Single layers and their net spin moment per atom and density of states near the Fermi level

We ran LDA calculations in CP2K on 10 single layers, and what you see in the table are the resulting net spin moment per atom and density of states near the Fermi level. One thing to keep in mind: the structures were relaxed beforehand with a different method, PBE+D3(BJ).

```json
[
  {"crystal": "MnInBiTe4", "net moment per atom (μB)": 0.703, "DOS within 0.2 eV of the Fermi level (states/eV per atom)": 0.260},
  {"crystal": "VSnSe2S2", "net moment per atom (μB)": 0.125, "DOS within 0.2 eV of the Fermi level (states/eV per atom)": 0.458},
  {"crystal": "Mn4TeSe3", "net moment per atom (μB)": 0.729, "DOS within 0.2 eV of the Fermi level (states/eV per atom)": 0.515},
  {"crystal": "Fe2PBr", "net moment per atom (μB)": 1.322, "DOS within 0.2 eV of the Fermi level (states/eV per atom)": 0.554},
  {"crystal": "Mg3CuCl8", "net moment per atom (μB)": 0.016, "DOS within 0.2 eV of the Fermi level (states/eV per atom)": 0.563},
  {"crystal": "Fe2AsI", "net moment per atom (μB)": 1.363, "DOS within 0.2 eV of the Fermi level (states/eV per atom)": 0.590},
  {"crystal": "ZrVTe2Se2", "net moment per atom (μB)": 0.225, "DOS within 0.2 eV of the Fermi level (states/eV per atom)": 0.596},
  {"crystal": "ZrVAs2Cl2", "net moment per atom (μB)": 0.150, "DOS within 0.2 eV of the Fermi level (states/eV per atom)": 0.613},
  {"crystal": "VS2", "net moment per atom (μB)": 0.236, "DOS within 0.2 eV of the Fermi level (states/eV per atom)": 0.635},
  {"crystal": "V2CO2", "net moment per atom (μB)": 0.143, "DOS within 0.2 eV of the Fermi level (states/eV per atom)": 0.788}
]
```

For density of states near the Fermi level, the two ends are V2CO2 at 0.788 states/eV per atom and MnInBiTe4 at 0.260 states/eV per atom. Knowing the density of states near the Fermi level of a crystal in this table doesn't really tell you much about its net spin moment per atom. Take the 3 crystals that contain tellurium. Their mean density of states near the Fermi level is 0.457 states/eV per atom. For the remaining crystals it's 0.600 states/eV per atom. Compare Fe2PBr and Mg3CuCl8. Their density of states near the Fermi level is nearly the same, 0.554 states/eV per atom and 0.563 states/eV per atom, but their net spin moment per atom differs clearly, 1.322 μB against 0.016 μB.